For 6 point defects in crystals that contain nickel, the density of states near the Fermi level and maximum atomic spin moment were calculated with WC. The calculations were done in SIESTA 5.4.2. The table shows the results. Before these calculations, all structures were relaxed with PBEsol.

| crystal | crystal structure | defect | DOS within 0.4 eV of the Fermi level (states/eV per atom) | max. spin moment of an atom (μB) |
|---|---|---|---|---|
| MnFe2Ni5Pt4 | P4mm | 10% Au | 0.9 | 3.432 |
| MnNiP | P-62m | P vacancy (next to 3 Mn and 6 Ni), cell of 26 atoms | 0.6 | 3.249 |
| FeCoNiPd | Pmmm | 25% Cu | 0.7 | 2.980 |
| Fe5Ni3Pt2 | P4/mmm | 20% Ru | 0.9 | 2.736 |
| Fe4CoNiPt2 | Amm2 | 25% Ga | 1.0 | 2.542 |
| Ni2Pd | CdI2 type | 11.1% Co | 1.4 | 1.951 |

When the density of states near the Fermi level is higher, the maximum atomic spin moment is usually smaller. Comparing MnFe2Ni5Pt4 with 10% Au and FeCoNiPd with 25% Cu shows an exception. The density of states near the Fermi level is higher for MnFe2Ni5Pt4 with 10% Au (0.9 states/eV per atom) than for FeCoNiPd with 25% Cu (0.7 states/eV per atom). The maximum atomic spin moment, however, is larger for MnFe2Ni5Pt4 with 10% Au (3.432 μB) than for FeCoNiPd with 25% Cu (2.980 μB). The maximum atomic spin moment ranges from 1.951 μB for Ni2Pd with 11.1% Co to 3.432 μB for MnFe2Ni5Pt4 with 10% Au.